### Maximum zone-centre phonon frequency without LO shift, elastic constant C12 and elastic constant C13 of crystals of two elements

This table covers 13 crystals of two elements. For each crystal it gives the maximum zone-centre phonon frequency without LO shift, elastic constant C12 and elastic constant C13. The values come from calculations with PBE, run in the unnamed plane-wave code.

| crystal | max. phonon at Γ, no LO shift (cm⁻¹) | C12 (GPa) | C13 (GPa) |
|---|---|---|---|
| WN (wurtzite) | 697.80 | 240 | 239 |
| Cr7Mo6 (R-3m) | 386.10 | 219 | 179 |
| MnSi2 (I4/mcm) | 410.10 | 91 | 87 |
| TiCu (NiAs type) | 307.91 | 114 | 84 |
| TiO2 (P4_2/nmc) | 626.87 | 366 | 55 |
| B6Sb (R-3m) | 963.50 | 105 | 49 |
| AlAs (wurtzite) | 349.20 | 45 | 31 |
| La2Ge (P6_3/mmc) | 148.15 | 54 | 31 |
| Si2B13 (R-3m) | 999.36 | 120 | 28 |
| SiGe (P-6m2) | 468.74 | 39 | 24 |
| SiGe11 (P3m1) | 370.19 | 33 | 20 |
| Tl2Te5 (I4/m) | 143.19 | -2 | 6 |
| CaEu (WC type) | 123.45 | 15 | 4 |

Among these crystals, the maximum zone-centre phonon frequency without LO shift is highest for Si2B13 (999.36 cm⁻¹). It is lowest for CaEu (123.45 cm⁻¹). As a rule, a higher elastic constant C12 goes with a higher maximum zone-centre phonon frequency without LO shift in this table.

Compare TiCu with SiGe. The elastic constant C12 is higher for TiCu (114 GPa against 39 GPa). The maximum zone-centre phonon frequency without LO shift is lower for TiCu (307.91 cm⁻¹ against 468.74 cm⁻¹). This runs against the tendency. Likewise, Cr7Mo6 has a higher elastic constant C12 than B6Sb, with 219 GPa against 105 GPa. Despite this, the maximum zone-centre phonon frequency without LO shift of Cr7Mo6 is lower than that of B6Sb, with 386.10 cm⁻¹ against 963.50 cm⁻¹.